Results for sheets that contain sulfur: ionisation energy and electron affinity

Below are ionisation energy and electron affinity of 6 sheets that contain sulfur, all computed with revPBE using GPAW. All crystal structures had been relaxed with PBE+D3(BJ) before these calculations.

| crystal | form | ionisation energy (eV) | electron affinity (eV) |
|---|---|---|---|
| PtSeS | 4 layers | 4.39 | 4.356 |
| MoS2 | 5 layers | 5.16 | 4.267 |
| Hf2TiSnS8 | 2 layers | 6.25 | 5.752 |
| ZrHf3S8 | 2 layers | 6.28 | 5.157 |
| ZrSeS | 2 layers | 6.29 | 5.671 |
| ZrSnS4 | 3 layers | 6.47 | 6.361 |

- The electron affinity spans from 4.267 eV for MoS2 to 6.361 eV for ZrSnS4.
- Crystals whose electron affinity is larger tend to have a higher ionisation energy as well.
- This does not hold for PtSeS and MoS2. Although PtSeS has the larger electron affinity (4.356 eV against 4.267 eV), its ionisation energy of 4.39 eV is lower than the 5.16 eV of MoS2.
- Averaged over the 3 crystals that contain zirconium, the electron affinity is 5.730 eV. For the rest it is 4.792 eV.